Computed lattice parameter a, elastic constant C44 and elastic constant C13 for crystals of space group P3m1

Each row of the table is one of 8 crystals of space group P3m1, and the columns give the lattice parameter a, elastic constant C44 and elastic constant C13. These values were obtained by calculation with optB88-vdW in CP2K 2026.2.

```
crystal    a (Å)  C44 (GPa)  C13 (GPa)
SrIBr      4.658       6.39          9
NbWSe2S2   3.340      10.30         11
WMoSe2S2   3.266      13.57         12
AlGaSbAs   4.220      26.59         22
HgSiBiN    4.049       0.51         25
Zn3HgSeS3  3.985      19.39         40
HgSiPN     3.629      27.98         50
YScAlN3    3.206     113.22         86
```

Sort the rows by elastic constant C13 and the elastic constant C44 mostly climbs along with it, so a higher elastic constant C13 usually means a higher elastic constant C44. The trend breaks for HgSiBiN and NbWSe2S2: HgSiBiN has a higher elastic constant C13 (25 GPa, against 11 GPa for NbWSe2S2), but the elastic constant C44 of HgSiBiN is lower, at 0.51 GPa against 10.30 GPa.